### Point defects in crystals that contain titanium: density of states near the Fermi level and defect formation energy

Each row of the table is one of 16 point defects in crystals that contain titanium, and the columns give the density of states near the Fermi level and defect formation energy. All values come from calculations with PBE, run in CP2K 2026.2.

```
crystal,crystal structure,defect,DOS within 0.4 eV of the Fermi level (states/eV per atom),defect formation energy (eV)
Hf2TiN3,P-3m1,"Hf vacancy (site 1 of 2), cell of 47 atoms",0.320,2.5
TiRu,CsCl type,"O interstitial, cell of 33 atoms",0.346,-1.1
ZrHfTiN3,P3m1,"N vacancy (next to 3 Ti and 3 Zr), cell of 23 atoms",0.380,2.9
ZrTiN2,Pmmn,"Ti vacancy, cell of 31 atoms",0.383,3.4
HfTi2N3,P-3m1,"N vacancy (next to 3 Hf and 3 Ti), cell of 23 atoms",0.419,3.1
ZrTiSi2Ge2,F222,"Zr-on-Ge antisite, cell of 36 atoms",0.428,0.8
TiAl4Cu,Cmmm,"Al vacancy (site 3 of 5), cell of 23 atoms",0.438,0.6
TiAlWC,R3m,"Ti vacancy, cell of 27 atoms",0.463,3.0
Ti4H5,P-42m,"H vacancy (site 2 of 3), cell of 35 atoms",0.560,0.9
Zr2HfTiN2,Amm2,"Ti vacancy, cell of 23 atoms",0.598,3.4
Ti4Al7Pt,Pmmm,"Al vacancy (site 3 of 5), cell of 23 atoms",0.657,2.4
Ti4Si3Ge,Fmmm,"Ti vacancy (site 2 of 2), cell of 31 atoms",0.690,1.7
Ti2C,Fd-3m,"Ti vacancy, cell of 23 atoms",0.718,3.8
Ti4TeS3,P-6m2,"S vacancy (site 1 of 2), cell of 31 atoms",0.787,4.4
Ti2Ag,I4/mmm,"Ag-on-Ti antisite, cell of 27 atoms",0.837,0.6
Ti6GaPb,P-6m2,"Ga-on-Ti antisite (site 1 of 2), cell of 24 atoms",1.190,-0.1
```

The highest defect formation energy in the table belongs to the S vacancy in Ti4TeS3, at 4.4 eV. The lowest belongs to the O interstitial in TiRu, at -1.1 eV. The density of states near the Fermi level does not follow the defect formation energy in any clear way here. The mean defect formation energy is 3.1 eV for the 5 crystals that contain nitrogen and 1.5 eV for all the others.

All defects are treated as neutral. Their energies refer to atoms exchanged with the pure elements.